### Calculated bulk modulus, shear modulus and Poisson's ratio of crystals of space group P4/mmm that contain iridium

Using VASP and PBEsol, we calculated the bulk modulus, shear modulus and Poisson's ratio of 12 crystals of space group P4/mmm that contain iridium, and the table that follows lists them for each crystal.

```
crystal	bulk modulus (GPa)	shear modulus (GPa)	Poisson's ratio
AlIr2W	299.4	175.4	0.26
Y2CuIr	109.8	42.8	0.33
PdIr	294.6	133.1	0.30
RhIr	345.6	209.2	0.25
CrIr	338.2	195.1	0.26
CoIr	320.4	188.8	0.25
Al3Co2Ir	210.5	121.1	0.26
Hg2Ir	129.7	53.0	0.32
NiIr	309.4	145.5	0.30
AgIr3	276.6	137.5	0.29
PtIr	337.7	140.8	0.32
NbCo2Ir	288.6	160.3	0.27
```

- The shear modulus ranges from 42.8 GPa for Y2CuIr up to 209.2 GPa for RhIr.
- Crystals with a higher shear modulus tend to have a higher bulk modulus as well.
- Contrary to this tendency, AlIr2W has a higher shear modulus than PtIr (175.4 GPa against 140.8 GPa), while its bulk modulus is lower (299.4 GPa against 337.7 GPa).
- A useful series is NiIr 145.5 GPa, PdIr 133.1 GPa, PtIr 140.8 GPa. Only one element changes, moving down a group, but the shear modulus neither rises nor falls all the way.